The table below gives the density, mean nearest-neighbour distance and formation energy of 13 crystals of space group P4mm, which I calculated with LDA in CP2K. The mean atomic mass is not a calculated result but follows directly from the formula.

| crystal | density (g/cm³) | mean nearest-neighbour distance (Å) | mean atomic mass (u) | formation energy (eV/atom) |
|---|---|---|---|---|
| MgZrO3 | 4.037 | 2.01 | 32.7 | -3.03 |
| Mg3ZnO4 | 2.893 | 1.98 | 25.3 | -2.04 |
| CaZnSnO3 | 5.106 | 2.10 | 45.4 | -1.82 |
| AlCuO2 | 5.058 | 1.91 | 30.6 | -1.54 |
| SnPbO3 | 9.360 | 2.10 | 74.8 | -1.53 |
| ZnSn5O6 | 6.299 | 2.15 | 62.9 | -1.34 |
| CdSnTeSe | 6.898 | 2.84 | 109.4 | -0.32 |
| Ti2InAg | 7.705 | 2.78 | 79.6 | -0.09 |
| GaInPI | 5.541 | 2.76 | 85.6 | -0.05 |
| In2BiSb | 8.277 | 3.01 | 140.1 | 0.00 |
| AlIn4Sb4P | 6.431 | 2.80 | 100.4 | 0.11 |
| Al2TlPC | 5.315 | 2.21 | 60.3 | 0.12 |
| Zn2HgSbP | 7.226 | 2.58 | 96.8 | 0.15 |

- Crystals with a higher mean atomic mass mostly have a higher density as well.
- The tendency does not hold for CdSnTeSe and SnPbO3. Although CdSnTeSe has the higher mean atomic mass, 109.4 u compared with 74.8 u, its density of 6.898 g/cm³ is lower than the 9.360 g/cm³ of SnPbO3.
- The volume per atom of CdSnTeSe is 26.340 Å³, compared with 13.267 Å³ for SnPbO3. Since density is mass per volume, this extra room more than makes up for the heavier atoms of CdSnTeSe, and CdSnTeSe ends up the less dense of the two.
- I find the largest value of density for SnPbO3, 9.360 g/cm³, and the smallest for Mg3ZnO4, 2.893 g/cm³.